This table gives calculated values, not measured ones: the mean nearest-neighbour distance and formation energy of 11 crystals of three elements, obtained with SevenNet-0+D3(BJ) in SevenNet.

```
crystal	structure	mean nearest-neighbour distance (Å)	formation energy (eV/atom)
YAlO3	Imma	1.9640	-3.437
Y2Te2O	P-6m2	2.7134	-1.965
Ga5As3P2	R3m	2.3953	-0.343
SrTiO3	Amm2	2.0940	-3.278
CdHg4S5	I-4m2	2.5592	-0.296
In2CdO4	spinel	2.2059	-1.547
MgSnO3	R-3	2.0518	-2.235
GaPO4	P3_121	1.5939	-2.185
SbPO4	P2_1/m	1.6286	-1.967
KAlF4	Cmmm	1.9396	-3.269
MgHg3Te4	Pm	2.8073	-0.268
```

Crystals with a larger mean nearest-neighbour distance mostly have a higher formation energy as well. The tendency does not hold between SrTiO3 and SbPO4: the mean nearest-neighbour distance is 2.0940 Å for SrTiO3 and 1.6286 Å for SbPO4, but the formation energy is -3.278 eV/atom for SrTiO3 and -1.967 eV/atom for SbPO4, so SrTiO3 has the lower formation energy.